The substitution energy, change in volume per atom and distance to the site's neighbours shown below were not measured but calculated, with PBE in VASP, for 10 selenium-doped crystals that contain antimony.

| crystal | crystal structure | defect | substitution energy (eV) | change in volume (%) | mean distance to neighbours (Å) |
|---|---|---|---|---|---|
| MgAgSb | P4/nmm | Se-doped, cell of 24 atoms | -0.88 | 0.33 | 3.0676 |
| In3SbP2 | P3m1 | Se-doped, cell of 24 atoms | -0.70 | -0.44 | 2.7889 |
| In3SbAsN | P3m1 | Se-doped, cell of 24 atoms | -0.50 | 1.35 | 2.7453 |
| Zr2Rh2BiSb | R3m | Se-doped, cell of 24 atoms | 0.29 | -1.17 | 2.7203 |
| GaInSbAs | P3m1 | Se-doped, cell of 36 atoms | -0.36 | -0.31 | 2.7174 |
| AlGaSbAs | R3m | Se-doped, +2% biaxial strain in the (0001) plane, cell of 28 atoms | 0.27 | 0.50 | 2.6740 |
| AlGa3Sb4 | P3m1 | Se-doped, cell of 32 atoms | -0.13 | -0.27 | 2.6734 |
| GaSb | zinc blende | Se-doped, cell of 32 atoms | -0.09 | -0.04 | 2.6603 |
| In2SbAs | P4mm | Se-doped, cell of 32 atoms | -0.31 | 1.82 | 2.4227 |
| AlB4Sb5 | R3m | Se-doped, cell of 30 atoms | 1.17 | -0.86 | 2.2758 |

There is a clear inverse trend between the distance to the site's neighbours and the substitution energy. On the whole, the crystals with a larger distance to the site's neighbours show a lower substitution energy. The comparison of Se-doped Zr2Rh2BiSb with Se-doped In2SbAs goes against the trend. Although Se-doped Zr2Rh2BiSb has the larger distance to the site's neighbours of the two, 2.7203 Å rather than 2.4227 Å, its substitution energy is higher: 0.29 eV against -0.31 eV. Reading down the column, we find that the substitution energy is highest for Se-doped AlB4Sb5, at 1.17 eV, and lowest for Se-doped MgAgSb, at -0.88 eV. Averaged over the 3 crystals that contain aluminium, the substitution energy is 0.44 eV. For all the other crystals, the average is -0.36 eV.

We treat every defect as neutral, and the energies assume that atoms are exchanged with the pure elements.